This table reports the mean nearest-neighbour distance and density of 10 crystals of space group P4/mmm, calculated with PET-OMat-S using UPET 0.3.1. As for the mean atomic mass, it is fixed by the formula and does not depend on the calculations.

```
crystal      mean atomic mass (u)  mean nearest-neighbour distance (Å)  density (g/cm³)
TiB                            29                                 2.42            4.562
Al8Co3Ni4Rh                    46                                 2.49            6.267
K3TaBi2O9                      57                                 2.24            6.455
NiCuO2                         39                                 2.11            6.763
LiBi                          108                                 3.21            7.399
Mn2GaNiN                       50                                 2.05            7.638
Hg4As2S                       141                                 2.78            9.116
GaCu6Pt                        81                                 2.60           10.539
MnIr                          124                                 2.64           15.431
PdPt                          151                                 2.79           16.270
```

There is a general tendency for the density to be higher where the mean atomic mass is higher. One deviation concerns Al8Co3Ni4Rh and NiCuO2, where the mean atomic mass is higher for Al8Co3Ni4Rh (46 u, compared with 39 u for NiCuO2) but the density of Al8Co3Ni4Rh (6.267 g/cm³) is lower than that of NiCuO2 (6.763 g/cm³). Although its atoms are heavier, Al8Co3Ni4Rh is the less dense of the two, because they take up more room, with a volume per atom of 12.094 Å³ against 9.467 Å³ for NiCuO2. Density is the mean atomic mass divided by the volume per atom, and here the difference in volume outweighs the difference in mass.